### Calculated surface energy and work function for films with (0001) faces

Here we turn to 12 films with (0001) faces. Their surface energy and work function, as calculated with r2SCAN in the unnamed code, are listed in the table that follows.

```
crystal       crystal structure    film  surface energy (J/m²)  work function (eV)
Na3Bi(0001)            P6_3/mmc  11.2 Å                   0.37                 3.8
InAuSn(0001)               R-3m  22.9 Å                   0.42                 4.3
Te(0001)                 P3_221  13.9 Å                   0.50                 4.6
Mg3Sn(0001)            P6_3/mmc  10.3 Å                   0.52                 3.7
Pt2Sn3(0001)           P6_3/mmc  13.0 Å                   0.83                 4.0
Ag(0001)               P6_3/mmc   7.1 Å                   0.89                 4.4
ThCd3(0001)            P6_3/mmc   9.8 Å                   0.99                 3.5
Zr3C2(0001)                R-3c   8.0 Å                   1.17                 4.6
MoSiSn(0001)             P3_212   9.3 Å                   1.29                 4.3
PaPt3(0001)            P6_3/mmc  10.1 Å                   1.44                 4.3
Ti(0001)                    hcp   9.2 Å                   2.19                 4.6
W4Mo(0001)                 R-3m   9.1 Å                   3.84                 4.2
```

Setting the surface energy beside the work function, we see no recognizable trend in the values of this table.